This table gives longitudinal speed of sound, lattice parameter a and bulk modulus for 14 crystals of space group Pmm2 that contain nitrogen. None of these values are measured. They come from PBEsol calculations carried out in VASP.

```
crystal    longitudinal speed of sound (km/s)   a (Å)  bulk modulus (GPa)
CrMoN2                                    8.8  2.7074                 374
TaNb2VN4                                  8.2  2.8923                 342
TiWN2                                     7.9  2.7735                 352
TaVN2                                     7.8  2.7646                 348
HfTi2VN4                                  7.8  2.9364                 298
YSc2InN4                                  7.8  3.2700                 189
VWN2                                      7.7  2.7450                 378
ZrHfTi2N4                                 7.6  3.0367                 277
TaNbN2                                    7.6  2.8649                 351
HfTi2TaN4                                 7.0  2.9839                 303
YScIn2N4                                  6.8  3.3194                 181
Al4As3N                                   6.2  3.7688                  85
GaIn3As3N                                 4.4  4.0397                  71
In4SbP2N                                  4.3  4.0712                  66
```

Looking at the longitudinal speed of sound column, the largest value is 8.8 km/s for CrMoN2 and the smallest is 4.3 km/s for In4SbP2N. Crystals with a larger lattice parameter a mostly have a lower longitudinal speed of sound, though this is a tendency and not a strict rule. The trend does not hold for TaNb2VN4 and VWN2. The lattice parameter a is 2.8923 Å for TaNb2VN4 and 2.7450 Å for VWN2, while the longitudinal speed of sound is 8.2 km/s and 7.7 km/s respectively, so the longitudinal speed of sound of TaNb2VN4 is higher. Of the crystals in the table, 4 contain indium. Their mean longitudinal speed of sound is 5.8 km/s, while the others average 7.7 km/s.